The table holds 7 crystals that contain hafnium. It lists their elastic constant C44, density and Poisson's ratio. Quantum ESPRESSO was used to compute these with PBEsol.

```
crystal,C44 (GPa),density (g/cm³),Poisson's ratio
HfAu2 (I4/mmm),71.60,17.7,0.40
HfCu (CsCl type),44.87,12.4,0.42
HfMo2 (cubic Laves),76.53,11.7,0.35
HfSe (WC type),139.39,11.4,0.25
HfAlAu (half-Heusler),74.97,11.1,0.30
ZrHfC2 (P4/mmm),164.08,9.8,0.20
Zr2HfCN2 (I4/mmm),156.29,9.3,0.22
```

Of all crystals here, ZrHfC2 has the highest elastic constant C44. Its value is 164.08 GPa. The lowest elastic constant C44 is that of HfCu, at 44.87 GPa. Crystals with a higher Poisson's ratio mostly have a lower elastic constant C44. This is a tendency, not a strict rule. Compare HfMo2 with HfAlAu. The Poisson's ratio is higher for HfMo2, at 0.35 against 0.30. The elastic constant C44 of HfMo2, 76.53 GPa, is nevertheless higher than that of HfAlAu, 74.97 GPa.